We start from a table of 9 crystals that contain tellurium. The columns give the mean nearest-neighbour distance and density, which were obtained from HSE06+D3 calculations run in VASP.

```
crystal       structure  mean nearest-neighbour distance (Å)  density (g/cm³)
Sb2Te3             R-3m                                3.015             6.48
Bi3SbTe4Se2          Pm                                2.993             7.33
Bi6Te3Se4S2          Cm                                2.880             7.35
Bi6Te3Se2S4          Cm                                2.841             7.14
Sc2Sb2Te3Se3         Pm                                2.708             5.57
Sb6Te3Se4S2         P-1                                2.682             5.75
AlGa3Te10            P1                                2.654             5.49
InGeTe3             R-3                                2.624             5.90
Ga2TeSe            P3m1                                2.506             5.14
```

Comparing the columns, crystals with a larger mean nearest-neighbour distance mostly have a higher density as well. An exception appears with Sb2Te3 and Bi6Te3Se4S2. Although Sb2Te3 has the larger mean nearest-neighbour distance (3.015 Å against 2.880 Å), its density of 6.48 g/cm³ is lower than the 7.35 g/cm³ of Bi6Te3Se4S2. Likewise, compare Sc2Sb2Te3Se3 with InGeTe3. Although Sc2Sb2Te3Se3 has the larger mean nearest-neighbour distance of the two (2.708 Å against 2.624 Å), its density is lower (5.57 g/cm³ against 5.90 g/cm³).